### Computed lattice parameter a, density and band gap for a set of crystals of space group P6_3/mmc that contain tellurium

The following table holds the lattice parameter a, density and band gap of 8 crystals of space group P6_3/mmc that contain tellurium. The values come from calculations in VASP with r2SCAN+rVV10. The column of mean atomic mass is derived from the formula alone.

```
crystal   a (Å)  mean atomic mass (u)  density (g/cm³)  band gap (eV)
ReTe2    3.6869                147.14            9.250          0.000
HfTe2    3.9062                144.56            7.750          0.000
NbTe2    3.6906                116.04            7.016          0.000
GaTe     4.0705                 98.66            5.386          0.460
InTe     4.3114                121.21            5.579          0.659
MoTe2    3.5464                117.05            7.537          0.867
WTe2     3.5390                146.35            9.443          0.989
Na2Te    5.1711                 57.86            3.569          1.724
```

The lattice parameter a ranges from 3.5390 Å for WTe2 to 5.1711 Å for Na2Te. In most cases, a higher density goes with a smaller lattice parameter a. ReTe2 and MoTe2 depart from this tendency. The density of ReTe2 is higher (9.250 g/cm³ against 7.537 g/cm³), but its lattice parameter a is larger (3.6869 Å against 3.5464 Å).